### A look at crystals of space group R-3c through their formation energy, mean nearest-neighbour distance, density and band gap

The table below lists the formation energy, mean nearest-neighbour distance, density and band gap of 10 crystals of space group R-3c, all calculated with PBEsol in VASP.

| crystal | formation energy (eV/atom) | mean nearest-neighbour distance (Å) | density (g/cm³) | band gap (eV) |
|---|---|---|---|---|
| LiBiS3 | -0.18 | 2.4281 | 4.80 | 0.00 |
| LiBiSe3 | -0.24 | 2.5310 | 6.25 | 0.00 |
| LaWP3 | -0.54 | 2.4992 | 6.91 | 0.00 |
| PtPb4O6 | -0.93 | 2.1755 | 10.41 | 0.30 |
| ScCoO3 | -2.26 | 1.9107 | 5.48 | 0.34 |
| CeCoO3 | -2.38 | 1.9974 | 7.77 | 0.00 |
| ScBiO3 | -2.39 | 2.1301 | 7.73 | 1.96 |
| Ca3TiNiO6 | -2.68 | 2.0610 | 4.17 | 0.95 |
| TiBO3 | -2.68 | 1.5186 | 3.83 | 0.00 |
| LaAlO3 | -3.45 | 2.0158 | 6.58 | 3.95 |

Of all the crystals in the table, LiBiSe3 has the largest mean nearest-neighbour distance, at 2.5310 Å, and TiBO3 has the smallest, at 1.5186 Å. The formation energy and the mean nearest-neighbour distance are broadly linked, in that crystals with a higher formation energy mostly show a larger mean nearest-neighbour distance. One exception is ScCoO3. Its formation energy of -2.26 eV/atom is higher than the -2.68 eV/atom of Ca3TiNiO6, but its mean nearest-neighbour distance, at 1.9107 Å, is smaller than that of Ca3TiNiO6, at 2.0610 Å.